This table collects 7 crystals of three elements. Their density of states near the Fermi level and Drude plasma energy were calculated with VASP 6.6.1 at the PBEsol level.

```
crystal          DOS within 0.2 eV of the Fermi level (states/eV per atom)  Drude plasma energy (eV)
NiCu2Ag (R3m)                                                        0.542                      6.07
AgPtW2 (Pmm2)                                                        0.527                      4.50
NbWGe4 (P4/mmm)                                                      0.305                      3.92
Y3MgN (Pm-3m)                                                        1.064                      2.65
Fe2CoPt (Pmmm)                                                       1.075                      5.90
Zr2NbN3 (P-3m1)                                                      0.357                      8.01
WMoN (I4_1md)                                                        0.627                      5.27
```

Knowing the Drude plasma energy of a crystal here tells you little about its density of states near the Fermi level. The mean density of states near the Fermi level is 0.486 states/eV per atom for the 3 crystals that contain tungsten and 0.760 states/eV per atom for all the others. If you sort by density of states near the Fermi level, Fe2CoPt comes out on top with 1.075 states/eV per atom, while NbWGe4 sits at the bottom with 0.305 states/eV per atom.